Below are the mean nearest-neighbour distance, longitudinal speed of sound, shear modulus and transverse speed of sound of 8 crystals that contain mercury. None of these numbers comes from experiment. They were all calculated in the unnamed code at the r2SCAN level.

| crystal | structure | mean nearest-neighbour distance (Å) | longitudinal speed of sound (km/s) | shear modulus (GPa) | transverse speed of sound (km/s) |
|---|---|---|---|---|---|
| ZnHg2S3 | Imm2 | 2.4117 | 3.714 | 19.8 | 1.7 |
| CaHgO2 | R-3m | 2.0651 | 3.893 | 16.9 | 1.6 |
| HgCdTe2 | P-4m2 | 2.8404 | 2.966 | 13.8 | 1.4 |
| CdHgTeSe | P3m1 | 2.7196 | 3.021 | 12.7 | 1.4 |
| Hg3TeSeS | P3m1 | 2.6667 | 2.917 | 13.6 | 1.3 |
| Hg6Se5S | R3 | 2.6247 | 2.950 | 13.3 | 1.3 |
| Hg4TeS3 | P-43m | 2.6176 | 3.027 | 12.4 | 1.3 |
| Hg4TeSe3 | P3m1 | 2.6980 | 2.855 | 12.8 | 1.3 |

- In this set, ZnHg2S3 has the highest shear modulus: 19.8 GPa. Hg4TeS3 lies at the other end, with 12.4 GPa.
- There is a trend here. As the shear modulus goes up, the transverse speed of sound tends to go up too. Expect some exceptions.
- Here is a case that breaks the rule. Hg3TeSeS has a shear modulus of 13.6 GPa, CdHgTeSe one of 12.7 GPa. So the shear modulus is higher for Hg3TeSeS. Its transverse speed of sound is 1.3 km/s, though, and that is lower than 1.4 km/s for CdHgTeSe.